The table gives net spin moments per atom for 12 crystals of four elements, calculated with r2SCAN+rVV10 in VASP 6.6.1. The structures used here were relaxed in advance at the r2SCAN level. The mean atomic mass comes from the formula, not from the calculations.

```
crystal             mean atomic mass (u)  net moment per atom (μB)
ZrHfCrN3 (P3m1)                    60.62                      0.00
ZrHf2VO8 (Cmmm)                    52.26                      0.08
Al2Ni2Cu3Ag3 (Pm)                  68.56                      0.09
Sr2NbRuO6 (I4/m)                   46.52                      0.10
Sr2CrGeO6 (Fm-3m)                  39.59                      0.20
Ca2ZrRuO6 (P4/mmm)                 36.84                      0.21
Ti2VWSe8 (Cmm2)                    80.19                      0.23
TiV2RuO6 (R3)                      34.68                      0.40
KHf2FeO6 (Amm2)                    54.79                      0.50
La2MnNiO6 (Fm-3m)                  48.74                      0.50
AlFe6SnC2 (Fm-3m)                  50.48                      1.13
FeNiPdPt (P2/m)                   104.01                      1.16
```

The net spin moment per atom ranges from 0.00 μB for ZrHfCrN3 to 1.16 μB for FeNiPdPt. Knowing the mean atomic mass of a crystal in this table says little about its net spin moment per atom.